### Table of surface energy and mean nearest-neighbour distance for films with (100) faces

This table gives calculated values of the surface energy and mean nearest-neighbour distance for 14 films with (100) faces. All values come from PET-OMat-S calculations run in UPET 0.3.1.

```json
[
  {"crystal": "W2Mo(100)", "crystal structure": "C2/m", "film": "14.3 Å", "surface energy (J/m²)": 3.5, "mean nearest-neighbour distance (Å)": 2.6946},
  {"crystal": "Ga5Sb3As2(100)", "crystal structure": "Imm2", "film": "8.4 Å", "surface energy (J/m²)": 0.5, "mean nearest-neighbour distance (Å)": 2.5582},
  {"crystal": "In5As2P3(100)", "crystal structure": "Imm2", "film": "4.3 Å", "surface energy (J/m²)": 0.4, "mean nearest-neighbour distance (Å)": 2.5450},
  {"crystal": "MgZnO2(100)", "crystal structure": "Cmmm", "film": "15.7 Å", "surface energy (J/m²)": 2.5, "mean nearest-neighbour distance (Å)": 1.9533},
  {"crystal": "Sc2AlN3(100)", "crystal structure": "Cmc2_1", "film": "5.3 Å", "surface energy (J/m²)": 1.4, "mean nearest-neighbour distance (Å)": 1.9707},
  {"crystal": "NaAlGe(100)", "crystal structure": "P4/nmm", "film": "8.4 Å", "surface energy (J/m²)": 0.5, "mean nearest-neighbour distance (Å)": 2.7500},
  {"crystal": "TiSi(100)", "crystal structure": "Cmmm", "film": "5.4 Å", "surface energy (J/m²)": 1.6, "mean nearest-neighbour distance (Å)": 2.6505},
  {"crystal": "WP(100)", "crystal structure": "I4_1md", "film": "8.0 Å", "surface energy (J/m²)": 2.2, "mean nearest-neighbour distance (Å)": 2.4175},
  {"crystal": "Zn4BeSe5(100)", "crystal structure": "I-4m2", "film": "7.9 Å", "surface energy (J/m²)": 0.3, "mean nearest-neighbour distance (Å)": 2.3653},
  {"crystal": "CrMoO4(100)", "crystal structure": "Cmmm", "film": "6.5 Å", "surface energy (J/m²)": 1.5, "mean nearest-neighbour distance (Å)": 1.8699},
  {"crystal": "RuAs2(100)", "crystal structure": "Pnnm", "film": "8.2 Å", "surface energy (J/m²)": 1.8, "mean nearest-neighbour distance (Å)": 2.4082},
  {"crystal": "HfTiO4(100)", "crystal structure": "P2_1", "film": "4.9 Å", "surface energy (J/m²)": 1.1, "mean nearest-neighbour distance (Å)": 1.9280},
  {"crystal": "Nb4N3(100)", "crystal structure": "I4/mmm", "film": "10.9 Å", "surface energy (J/m²)": 1.3, "mean nearest-neighbour distance (Å)": 2.1501},
  {"crystal": "Si2PbC3(100)", "crystal structure": "Imm2", "film": "6.5 Å", "surface energy (J/m²)": 1.9, "mean nearest-neighbour distance (Å)": 1.8938}
]
```

For these crystals, knowing the mean nearest-neighbour distance tells you little about the surface energy. MgZnO2(100) (mean nearest-neighbour distance 1.9533 Å, surface energy 2.5 J/m²) and HfTiO4(100) (mean nearest-neighbour distance 1.9280 Å, surface energy 1.1 J/m²) show that two crystals with nearly equal mean nearest-neighbour distance can differ clearly in surface energy.